# Density, density of states near the Fermi level and volume per atom across crystals of space group Pmmm

The values in this table are density, density of states near the Fermi level and volume per atom for 11 crystals of space group Pmmm, calculated in VASP at the PBE level.

| crystal | density (g/cm³) | DOS within 0.2 eV of the Fermi level (states/eV per atom) | volume per atom (Å³) |
|---|---|---|---|
| Cu3Pt | 12.307 | 0.4 | 13.0 |
| Al7Co | 3.414 | 0.4 | 15.1 |
| HfTaGa4 | 10.195 | 0.4 | 17.3 |
| CaLiAlAs2 | 2.762 | 0.5 | 26.9 |
| MgMn2Al4Ni | 4.436 | 0.5 | 14.1 |
| CaNiSO | 3.635 | 0.6 | 16.8 |
| TiCoCu2 | 7.762 | 0.6 | 12.5 |
| Ga2Fe3Ag3 | 8.783 | 0.7 | 14.9 |
| SrNiSO | 4.425 | 0.7 | 18.2 |
| CoCu2Ag | 9.197 | 0.9 | 13.3 |
| CoNiRu2 | 10.768 | 1.3 | 12.3 |

Of all the entries, Cu3Pt comes out with the highest density (12.307 g/cm³) and CaLiAlAs2 with the lowest (2.762 g/cm³). On the whole, the density goes down as the volume per atom goes up: where the volume per atom is larger, the density is usually lower. HfTaGa4 goes against this. Its volume per atom is larger than that of MgMn2Al4Ni (17.3 Å³ against 14.1 Å³), yet its density is higher (10.195 g/cm³ against 4.436 g/cm³). Although the atoms of HfTaGa4 take up more room than those of MgMn2Al4Ni, HfTaGa4 is denser. This comes down to mass. The mean atomic mass is 106.4 u for HfTaGa4 and 37.6 u for MgMn2Al4Ni, and since density is mean atomic mass divided by volume per atom, the higher mass wins out. SrNiSO and Al7Co are another exception: SrNiSO has the larger volume per atom of the two (18.2 Å³ against 15.1 Å³), yet its density is higher, at 4.425 g/cm³ compared with 3.414 g/cm³ for Al7Co. The mean atomic mass explains why SrNiSO is denser than Al7Co despite its larger volume per atom. Its atoms weigh 48.6 u on average, compared with 31.0 u for Al7Co, and that difference outweighs the difference in volume. Al7Co and Ga2Fe3Ag3 have nearly the same volume per atom (15.1 Å³ and 14.9 Å³), but their densities differ clearly, at 3.414 g/cm³ and 8.783 g/cm³. If you take only the 3 crystals that contain aluminium, their mean density is 3.537 g/cm³. For the others it is 8.384 g/cm³.